We ran PBEsol calculations in Quantum ESPRESSO 7.5 on 11 crystals that contain gallium, and what you see in the table are the resulting maximum zone-centre phonon frequency without LO shift and density. You get the mean atomic mass straight from the formula, so it isn't a calculated result.

| crystal | structure | max. phonon at Γ, no LO shift (cm⁻¹) | mean atomic mass (u) | density (g/cm³) |
|---|---|---|---|---|
| TaGaRu2 | Heusler | 246 | 113 | 13.11 |
| Ga4SbAs3 | P-43m | 250 | 78 | 5.38 |
| LiGa3 | Cu3Au type | 320 | 54 | 5.68 |
| GaInSbP | R3m | 331 | 84 | 5.21 |
| GaTlAsP | R3m | 333 | 95 | 6.35 |
| AlGa3P4 | P3m1 | 444 | 45 | 3.71 |
| GaN | NiAs type | 599 | 42 | 7.22 |
| GaInAg2O4 | P2/m | 628 | 58 | 7.29 |
| GaAuO2 | R-3m | 663 | 75 | 10.35 |
| NbGaO4 | I-4m2 | 668 | 38 | 5.16 |
| Al2GaBN4 | I-42m | 807 | 24 | 4.22 |

A crystal with a higher mean atomic mass here usually has a lower maximum zone-centre phonon frequency without LO shift, though it isn't a strict rule. If you compare GaAuO2 with AlGa3P4, it goes against the trend. GaAuO2 has the higher mean atomic mass (75 u against 45 u), and still its maximum zone-centre phonon frequency without LO shift (663 cm⁻¹) is higher than that of AlGa3P4 (444 cm⁻¹). For maximum zone-centre phonon frequency without LO shift, the two ends are Al2GaBN4 at 807 cm⁻¹ and TaGaRu2 at 246 cm⁻¹. Take the 3 crystals that contain oxygen. Their mean maximum zone-centre phonon frequency without LO shift is 653 cm⁻¹. For the remaining crystals it's 416 cm⁻¹.